PBEsol+D3 calculations in PySCF gave the band gap, effective electron mass and effective hole mass listed here for 7 crystals of three elements. The geometries come from an earlier relaxation with PBEsol.

| crystal | structure | band gap (eV) | electron mass (mₑ) | hole mass (mₑ) |
|---|---|---|---|---|
| ZnCd3Se4 | P-43m | 0.581 | 0.054 | 0.15 |
| BaSeS3 | P2_1/m | 0.705 | 0.398 | 0.59 |
| ZnCd3Te4 | P-43m | 0.794 | 0.061 | 0.15 |
| ZnCd3S4 | P-43m | 1.149 | 0.119 | 0.29 |
| B12SbP | R3m | 2.566 | 0.340 | 0.66 |
| CsK3I4 | Pm-3m | 3.581 | 0.332 | 0.92 |
| Cs3KI4 | Pm-3m | 3.676 | 0.346 | 1.02 |

The effective electron mass is largest for BaSeS3, at 0.398 mₑ, and smallest for ZnCd3Se4, at 0.054 mₑ. In most pairs of crystals, the one with the larger effective electron mass also has the larger effective hole mass.

Compare BaSeS3 and CsK3I4: the effective electron mass is 0.398 mₑ against 0.332 mₑ, so larger for BaSeS3, but the effective hole mass of BaSeS3, 0.59 mₑ, is smaller than the 0.92 mₑ of CsK3I4. The 3 crystals that contain cadmium have a mean effective electron mass of 0.078 mₑ, the others one of 0.354 mₑ.

Calculated with PBEsol+D3, band gaps usually come out smaller than measured.